### Calculated mean nearest-neighbour distance, bulk modulus and lattice parameter c of crystals of the NiAs type

For 7 crystals of the NiAs type, the mean nearest-neighbour distance, bulk modulus and lattice parameter c were calculated with WC, using SIESTA 5.4.2, and the results are collected in the following table. The mean atomic mass is not a result of the calculations but follows directly from the chemical formula.

```
crystal  mean nearest-neighbour distance (Å)  mean atomic mass (u)  bulk modulus (GPa)  c (Å)
BaO                                   2.7155                 76.66                79.8   6.55
AuSn                                  2.8400                157.84                86.0   5.60
InBi                                  3.1428                161.90                48.3   8.02
MgTe                                  2.9812                 75.95                49.7   6.87
GeTe                                  3.0091                100.11                56.1   7.30
SrO                                   2.5479                 51.81                95.0   6.14
HgTe                                  2.9971                164.09                73.2   6.97
```

Of the crystals listed, InBi has the largest lattice parameter c (8.02 Å), while AuSn has the smallest lattice parameter c (5.60 Å). Crystals with a larger mean nearest-neighbour distance are generally found to have a larger lattice parameter c as well, although the trend is not followed in every case. The trend does not hold for AuSn and BaO: although AuSn has the larger mean nearest-neighbour distance of the two (2.8400 Å against 2.7155 Å), its lattice parameter c of 5.60 Å is smaller than the 6.55 Å of BaO.